This table records the calculated distance to the site's neighbours, substitution energy and change in volume per atom for 9 antimony-doped crystals that contain sulfur. All calculations were done with r2SCAN+D3(BJ) in VASP.

```
crystal	crystal structure	defect	mean distance to neighbours (Å)	substitution energy (eV)	change in volume (%)
MoSeS	P-6m2	Sb-doped, cell of 36 atoms	2.7848	2.168	0.8
TaS2	P6_3/mmc	Sb-doped, cell of 24 atoms	2.8756	2.608	-0.3
ZrSnSe3S	P3m1	Sb-doped, cell of 24 atoms	2.7409	0.819	0.4
TiMoTe2S2	P3m1	Sb-doped, cell of 24 atoms	2.7310	1.873	1.9
Pt3Se5S	Cm	Sb-doped, cell of 27 atoms	2.6481	0.006	-1.1
MoSnS4	P-6m2	Sb-doped, cell of 24 atoms	2.5837	1.020	0.3
WMoSe2S2	P-6m2	Sb-doped, cell of 24 atoms	2.7662	2.377	1.6
ZrSnSeS3	P3m1	Sb-doped, cell of 24 atoms	2.8986	1.897	1.4
TaWSe2S2	P-6m2	Sb-doped, cell of 24 atoms	2.7773	2.295	1.2
```

Of the crystals in the table, Sb-doped ZrSnSeS3 had the largest distance to the site's neighbours, at 2.8986 Å, and Sb-doped MoSnS4 the smallest distance to the site's neighbours, at 2.5837 Å. Across the table, the distance to the site's neighbours was generally larger for crystals whose substitution energy was higher. Against this tendency, Sb-doped WMoSe2S2 had a higher substitution energy than Sb-doped ZrSnSeS3 (2.377 eV against 1.897 eV) but a distance to the site's neighbours that was smaller (2.7662 Å against 2.8986 Å).

Each defect was neutral, and its energy was calculated for exchange of atoms with the pure elements.